## Crystals of space group Fm-3m: minimum direct gaps

Below are the minimum direct gaps of 18 crystals of space group Fm-3m. The calculations used PBEsol as implemented in FLEUR MaX-R8.1. Before the calculations, each structure was relaxed using PBE. No calculation is needed for the mean atomic mass, since the formula determines it.

| crystal | minimum direct gap (eV) | mean atomic mass (u) |
|---|---|---|
| Rb2CaMgF6 | 6.6 | 35 |
| Cs2NaGaF6 | 5.6 | 47 |
| Cs2LiLaCl6 | 4.5 | 62 |
| Cs2LiLaBr6 | 3.8 | 89 |
| Sr2NbInO6 | 3.6 | 48 |
| Cs2LiLaI6 | 3.0 | 117 |
| Rb2TeCl6 | 2.8 | 57 |
| Ba2TiSnO6 | 2.7 | 54 |
| KLaHf2O6 | 2.7 | 63 |
| K3ScI6 | 2.3 | 92 |
| MgPb2TeO6 | 2.2 | 66 |
| Ba2ZrPbO6 | 2.0 | 67 |
| BaTi2PbO6 | 1.8 | 54 |
| BaSrTi2O6 | 1.7 | 42 |
| K2TaNbO6 | 1.7 | 45 |
| Rb2SnBr6 | 1.2 | 85 |
| NaLaSn2O6 | 1.2 | 50 |
| Cs2SnI6 | 0.2 | 127 |

The minimum direct gap is largest for Rb2CaMgF6, at 6.6 eV, and smallest for Cs2SnI6, at 0.2 eV. No clear trend links the minimum direct gap to the mean atomic mass across these crystals. Averaged over the 4 crystals that contain tin, the minimum direct gap is 1.3 eV. For the rest it is 3.2 eV.